# Electronic permittivity and formation energy for a set of crystals that contain zirconium

We calculated the electronic permittivity and formation energy of 11 crystals that contain zirconium. The method was r2SCAN, and the program was the unnamed code.

| crystal | electronic relative permittivity | formation energy (eV/atom) |
|---|---|---|
| Cs2ZrF6 (Fm-3m) | 2.07 | -3.6634 |
| Zr3HfO8 (C222) | 4.06 | -3.7230 |
| ZrSi7C8 (Pm) | 8.13 | -0.2344 |
| SrZrO3 (I4/mcm) | 4.25 | -3.5871 |
| Zr2N2O (I4/mmm) | 5.30 | -2.3576 |
| BaZrO3 (I4/mcm) | 4.48 | -3.5995 |
| ZrSi5N8 (R-3m) | 5.88 | -0.9711 |
| ZrZnN2 (P3m1) | 7.94 | -1.1249 |
| BaZr2PbO6 (Pmm2) | 4.95 | -3.1493 |
| Zr2SN2 (P6_3/mmc) | 8.59 | -1.9968 |
| PbZrO3 (cubic perovskite) | 6.17 | -2.6588 |

In most cases, a crystal with a higher electronic permittivity also has a higher formation energy. This is a tendency, not a law. Among the departures from this tendency is Zr2SN2. Its electronic permittivity of 8.59 exceeds the 5.88 of ZrSi5N8, whereas its formation energy (-1.9968 eV/atom) is lower than the -0.9711 eV/atom found for ZrSi5N8. Group the crystals that contain nitrogen. There are 4 of them, with a mean electronic permittivity of 6.93. The others average 4.87. Of all crystals here, Zr2SN2 has the highest electronic permittivity. Its value is 8.59. The lowest electronic permittivity belongs to Cs2ZrF6, with 2.07.